## Elastic constant C44, elastic constant C11 and elastic constant C33 across a set of crystals of three elements

Calculations with PET-OMAD-S in UPET 0.3.1 provide the elastic constant C44, elastic constant C11 and elastic constant C33 of the 20 crystals of three elements gathered in the table below.

| crystal | structure | C44 (GPa) | C11 (GPa) | C33 (GPa) |
|---|---|---|---|---|
| CsLaS2 | R-3m | 20 | 62 | 71.86 |
| KMgP | P4/nmm | 15 | 72 | 44.48 |
| Cd2SeS | P3m1 | 14 | 76 | 87.55 |
| Ga4SiSn3 | I-42m | 5 | 86 | 98.44 |
| Al2GaSb3 | I-4m2 | 37 | 91 | 73.39 |
| In2BP3 | P3m1 | 29 | 103 | 187.32 |
| LaVO4 | I4_1/amd | 20 | 104 | 208.08 |
| SrAgAs | P4_2/mmc | 4 | 117 | 41.33 |
| InB3Sb4 | R3m | 7 | 130 | 83.96 |
| Al3NiCu2 | P4/mmm | 85 | 140 | 142.18 |
| Zn2SeS | P4/mmm | 41 | 142 | 147.39 |
| TiGa2Ag | P4/mmm | 53 | 145 | 141.04 |
| Ga7As3N4 | R3m | 47 | 148 | 223.76 |
| Sc2PC2 | I4/mmm | 41 | 217 | 447.51 |
| Al2CuRu | P4/mmm | 102 | 241 | 259.25 |
| Re3S3N2 | P-62m | 53 | 255 | 410.81 |
| HfSiO | P4/nmm | 87 | 314 | 438.87 |
| AlW2N3 | P3m1 | 53 | 317 | 544.24 |
| Ti4CN3 | P4/mmm | 145 | 496 | 571.54 |
| MoTeO6 | P4/mmm | 59 | 501 | 470.26 |

- The highest elastic constant C11 in the table belongs to MoTeO6 and the lowest to CsLaS2, the two values being 501 GPa and 62 GPa.
- The elastic constant C11 and the elastic constant C33 tend to go together: where the elastic constant C11 is higher, the elastic constant C33 is mostly higher as well.
- A departure from this tendency is seen for SrAgAs and Cd2SeS. Of the two, SrAgAs has the higher elastic constant C11, 117 GPa compared with 76 GPa, whereas its elastic constant C33, 41.33 GPa, is lower than the 87.55 GPa of Cd2SeS.
- TiGa2Ag and LaVO4 form another such case. The elastic constant C11 of TiGa2Ag (145 GPa) is higher than that of LaVO4 (104 GPa), and still the elastic constant C33 of TiGa2Ag is lower, at 141.04 GPa compared with 208.08 GPa.